Listed below are 7 crystals that contain magnesium together with their volume per atom and band gap. These quantities were computed with PBE, and the calculations were run in VASP 6.6.1.

```
crystal        structure  volume per atom (Å³)  band gap (eV)
MgVCu2O4           P-6m2                11.717           0.00
MgZn2Hg2O5          C2/m                12.191           0.00
MgMn6AlGa2As3      P-6m2                14.463           0.00
MgVAs2          P6_3/mmc                18.240           0.00
MgGeP2              P3m1                23.108           0.00
Mg2AsBr             R-3m                23.341           0.70
MgCd2Br6           P-3m1                31.187           1.99
```

Of all the entries, MgCd2Br6 shows the largest volume per atom (31.187 Å³), while MgVCu2O4 shows the smallest volume per atom (11.717 Å³). A larger band gap is, for the most part, accompanied by a larger volume per atom.